## Values of outward shift of the neighbours and maximum shift of a host atom for a set of point defects in crystals that contain nickel

Here are 8 point defects in crystals that contain nickel with their outward shift of the neighbours and maximum shift of a host atom, calculated with MEAM using LAMMPS.

```
crystal   crystal structure                                                       defect  mean outward shift of neighbours (Å)  max. shift of a host atom (Å)
CoNi                   R-3m                          Co-on-Ni antisite, cell of 32 atoms                                  0.00                           0.00
MnNi3            Cu3Au type                          Ni-on-Mn antisite, cell of 32 atoms                                 −0.01                           0.01
NiCu7                 Fm-3m                 Cu vacancy (next to 12 Cu), cell of 31 atoms                                 −0.02                           0.02
Co5Ni4               I4/mmm         Co vacancy (next to 8 Co and 4 Ni), cell of 26 atoms                                 −0.01                           0.02
Ni2Pd             CdI2 type                          Ni-on-Pd antisite, cell of 27 atoms                                 −0.02                           0.02
NiPt3            Cu3Au type                          Pt-on-Ni antisite, cell of 32 atoms                                  0.03                           0.03
Al3Ni                  Cmmm        Al vacancy (next to 10 Al and 2 Ni), cell of 31 atoms                                 −0.04                           0.08
Al3Co2Ni              P-3m1  Co-on-Al antisite (next to 6 Co and 2 Ni), cell of 36 atoms                                  0.18                           0.20
```

Of all the crystals here, the Co-on-Al antisite in Al3Co2Ni has the largest outward shift of the neighbours (0.18 Å) and the Al vacancy in Al3Ni the smallest (−0.04 Å). The maximum shift of a host atom and the outward shift of the neighbours don't seem to be related in any clear way here. A mean outward shift of the neighbours of 0.06 Å holds for the 3 crystals that contain cobalt, compared with −0.01 Å for the others.